For 7 crystals of two elements, the table lists volume per atom and density. These are calculated values, obtained with LDA-PZ in ABINIT. Unlike the other values, the mean atomic mass does not depend on the calculations, only on the formula.

```
crystal	volume per atom (Å³)	density (g/cm³)	mean atomic mass (u)
YAl3 (Cu3Au type)	18.38	3.84	42
TiB2 (P6/mmm)	8.22	4.68	23
FeSi2 (P4/mmm)	11.94	5.19	37
YSe (rock salt)	22.45	6.21	84
RuSi (CsCl type)	12.19	8.80	65
ZnCu (CsCl type)	11.81	9.06	64
WC (WC type)	10.15	16.02	98
```

If you compare two crystals, the one with the higher mean atomic mass usually has the higher density as well. YSe goes against this: its mean atomic mass is higher than that of ZnCu (84 u against 64 u), yet its density is lower (6.21 g/cm³ against 9.06 g/cm³). Although the atoms of YSe are heavier than those of ZnCu, it is still less dense, because its volume per atom is larger: 22.45 Å³ compared with 11.81 Å³. Of all the crystals here, WC has the highest density (16.02 g/cm³) and YAl3 the lowest (3.84 g/cm³).